# Surface energy and mean nearest-neighbour distance for a set of films with (110) faces that contain iron

The surface energy and mean nearest-neighbour distance given here for 13 films with (110) faces that contain iron were calculated, with MACE-MPA-0 as the method and MACE 0.3.16 as the code.

| crystal | crystal structure | film | surface energy (J/m²) | mean nearest-neighbour distance (Å) |
|---|---|---|---|---|
| ZnFeNi2(110) | Pmmm | 4.1 Å | 1.5 | 2.410 |
| TaFeSb(110) | half-Heusler | 18.9 Å | 1.6 | 2.522 |
| FePd(110) | P4/mmm | 3.8 Å | 1.6 | 2.551 |
| FeSi(110) | CsCl type | 9.7 Å | 1.7 | 2.364 |
| FeCoPt2(110) | Pmmm | 6.5 Å | 1.7 | 2.621 |
| FeRh(110) | CsCl type | 4.3 Å | 1.8 | 2.556 |
| FeCo2Si(110) | Heusler | 4.0 Å | 2.0 | 2.376 |
| FeNiPt2(110) | P4/mmm | 3.8 Å | 2.0 | 2.543 |
| TiFe(110) | CsCl type | 4.1 Å | 2.3 | 2.443 |
| Fe4Ni3(110) | C2/m | 11.8 Å | 2.3 | 2.418 |
| Fe(110) | bcc | 16.0 Å | 2.3 | 2.473 |
| V2MnFe(110) | P4/mmm | 4.0 Å | 2.4 | 2.437 |
| MnFe(110) | P4/mmm | 5.1 Å | 2.7 | 2.475 |

In this table, the mean nearest-neighbour distance and the surface energy show no clear relation. At the top of the range in surface energy sits MnFe(110) with 2.7 J/m², and at the bottom ZnFeNi2(110) with 1.5 J/m². ZnFeNi2(110) and Fe4Ni3(110) have nearly the same mean nearest-neighbour distance (2.410 Å and 2.418 Å), but clearly different surface energy: 1.5 J/m² against 2.3 J/m².